This table covers 8 crystals of space group I4/mmm. The columns give density and net spin moment per atom, calculated with PBEsol in Quantum ESPRESSO 7.5.

\begin{tabular}{lrr}
\hline
crystal & density (g/cm³) & net moment per atom (μB) \\
\hline
CrH2 & 5.3 & 0.000 \\
Ni & 9.3 & 0.611 \\
Fe & 9.1 & 0.000 \\
Mn4Pt5 & 15.4 & 1.795 \\
Rb2MnF4 & 4.1 & 0.000 \\
Ba2Zr2Ni3O8 & 6.2 & 0.018 \\
CrN & 6.5 & 0.000 \\
Ti3Cu4 & 7.0 & 0.052 \\
\hline
\end{tabular}

Sorted by density, the crystals show a mostly rising net spin moment per atom. A crystal with a higher density usually has a larger net spin moment per atom. Fe does not follow this. Its density is higher than that of Ba2Zr2Ni3O8, 9.1 g/cm³ against 6.2 g/cm³. Yet its net spin moment per atom is smaller: 0.000 μB against 0.018 μB.